Calculated volume per atom and maximum atomic spin moment for crystals of space group Pnma

Listed below are the volume per atom and maximum atomic spin moment of 11 crystals of space group Pnma. All values were calculated with PBEsol using Quantum ESPRESSO.

| crystal | volume per atom (Å³) | max. spin moment of an atom (μB) |
|---|---|---|
| VAlO3 | 8.8 | 1.53 |
| MnAs | 13.6 | 1.68 |
| MnS2 | 15.6 | 2.09 |
| CaMnO3 | 10.2 | 2.38 |
| MnO2 | 9.9 | 2.46 |
| MnCoSi | 11.4 | 2.69 |
| LaMnO3 | 11.7 | 3.12 |
| LiFeNO4 | 9.0 | 3.29 |
| LiFePO4 | 10.2 | 3.33 |
| TiFeO3 | 9.8 | 3.34 |
| LiFeAsO4 | 11.0 | 3.35 |

A maximum atomic spin moment of 3.35 μB is calculated for LiFeAsO4, the largest value in the table. The smallest, 1.53 μB, belongs to VAlO3. Sorting by the volume per atom does not bring the maximum atomic spin moment into any recognisable order. The volume per atom of MnO2 (9.9 Å³) is close to that of TiFeO3 (9.8 Å³), while the maximum atomic spin moment differs markedly: 2.46 μB against 3.34 μB.